## Point defects in crystals that contain tin: maximum gap near the Fermi level and substitution energy

None of the values below were measured. The maximum gap near the Fermi level and substitution energy of these 8 point defects in crystals that contain tin were calculated with PBEsol in GPAW 26.7.0.

| crystal | crystal structure | defect | max. gap near the Fermi level (eV) | substitution energy (eV) |
|---|---|---|---|---|
| SiSn3S8 | – | Bi-doped, sheet, cell of 24 atoms | 0.82 | 1.29 |
| MgGa2SnAs4 | I-42m | Al-doped, cell of 32 atoms | 0.39 | −0.27 |
| SnSiO4 | Cmmm | B-doped, cell of 24 atoms | 1.73 | 4.35 |
| BaSnO3 | cubic perovskite | Sr-doped, cell of 35 atoms | 0.90 | 0.08 |
| Cu2ZnSnS4 | I-4 | Cr-doped, cell of 32 atoms | 0.31 | 0.07 |
| Sn3PbO4 | – | Cu-doped, sheet, cell of 32 atoms | 1.62 | 1.52 |
| Cu2ZnSnSe4 | I-42m | Al-doped, cell of 32 atoms | 0.27 | −0.24 |
| Si5SnC6 | Cm | B-doped, cell of 24 atoms | 1.53 | 2.08 |

B-doped SnSiO4 tops the list for maximum gap near the Fermi level with 1.73 eV, while Al-doped Cu2ZnSnSe4 comes last with 0.27 eV. As a rule, maximum gap near the Fermi level and substitution energy rise together in this table. Not every pair fits. With a maximum gap near the Fermi level of 0.39 eV, Al-doped MgGa2SnAs4 is ahead of Cr-doped Cu2ZnSnS4 at 0.31 eV, but its substitution energy of −0.27 eV is lower than the 0.07 eV of Cr-doped Cu2ZnSnS4. The 3 crystals that contain oxygen have a mean maximum gap near the Fermi level of 1.42 eV, the others one of 0.66 eV.